Calculated values of band gap and density for crystals of space group P2_1

The band gap and density shown in the table for 10 crystals of space group P2_1 are not measured but computed, using rev-vdW-DF2 as implemented in VASP. Mean atomic mass is included for comparison, but it comes from the formula and not from the calculations.

```
crystal,mean atomic mass (u),band gap (eV),density (g/cm³)
GaAsP2S6,39.9,0.88,2.988
GaAsP2Se6,68.0,0.60,4.576
Ge4Se3S,69.9,0.76,5.093
GaAsP2Te6,97.2,0.18,5.541
GeSn3O4,61.6,1.46,5.608
Pd2Se3S,80.3,0.00,6.468
PdPtSe2S2,87.3,0.15,6.907
PdPtSe3S,95.1,0.29,7.272
Pd2TeSe3,96.2,0.00,7.528
PdPtTeSe3,111.0,0.00,8.087
```

The table suggests that the density follows the mean atomic mass in the same direction, so that a higher mean atomic mass generally goes along with a higher density. GaAsP2Te6 and PdPtSe2S2 run against this tendency. GaAsP2Te6 has the higher mean atomic mass (97.2 u against 87.3 u), while its density of 5.541 g/cm³ is lower than the 6.907 g/cm³ of PdPtSe2S2. GaAsP2Te6 is the less dense of the two even though its atoms are heavier. The reason is that they take up more room, with a volume per atom of 29.1 Å³ against 21.0 Å³ for PdPtSe2S2. Since density is the mean atomic mass divided by the volume per atom, the extra volume more than cancels the extra mass. The same reversal appears when Ge4Se3S is compared with GeSn3O4. The mean atomic mass of Ge4Se3S, 69.9 u, is higher than that of GeSn3O4, 61.6 u, whereas the density of Ge4Se3S is lower, at 5.093 g/cm³ against 5.608 g/cm³. The heavier atoms of Ge4Se3S would on their own raise its density, yet Ge4Se3S is still less dense than GeSn3O4. This follows entirely from the space its atoms occupy: the volume per atom is 22.8 Å³, while that of GeSn3O4 is 18.2 Å³. As density equals the mean atomic mass divided by the volume per atom, the greater volume outweighs the greater mass. Among the crystals in the table, 5 contain palladium. Their mean density is 7.252 g/cm³, whereas the mean for the others is 4.761 g/cm³.

Calculations like these leave open whether every crystal listed here can be made. Some of them exist only on paper.